This table contains 10 sulfur-doped crystals that contain selenium together with their gap between filled and empty levels and substitution energy, each calculated with LDA as implemented in CP2K.

| crystal | crystal structure | defect | gap between filled and empty levels (eV) | substitution energy (eV) |
|---|---|---|---|---|
| HgSe | zinc blende | S-doped, cell of 54 atoms | 0.00 | -0.12 |
| Sb4Te3Se3 | – | S-doped, sheet, cell of 20 atoms | 0.42 | -0.18 |
| BiSeI | Pnma | S-doped, cell of 24 atoms | 0.00 | 2.08 |
| Cd3TeSe2 | P3m1 | S-doped, cell of 54 atoms | 0.00 | -0.18 |
| Ge2SnTe2Se | P3m1 | S-doped, cell of 24 atoms | 0.24 | -0.10 |
| AlSe | P-6m2 | S-doped, cell of 32 atoms | 1.08 | -0.52 |
| Sb2Te2Se | R-3m | S-doped, cell of 65 atoms | 0.19 | -0.11 |
| Sc2Ge3Te3Se3 | C2/m | S-doped, cell of 33 atoms | 0.00 | -0.23 |
| Sb4Te5Se | R3m | S-doped, cell of 40 atoms | 0.09 | -0.01 |
| BiSbTeSe2 | Cm | S-doped, cell of 30 atoms | 0.19 | -0.04 |

No clear relation between the gap between filled and empty levels and the substitution energy is apparent in this table.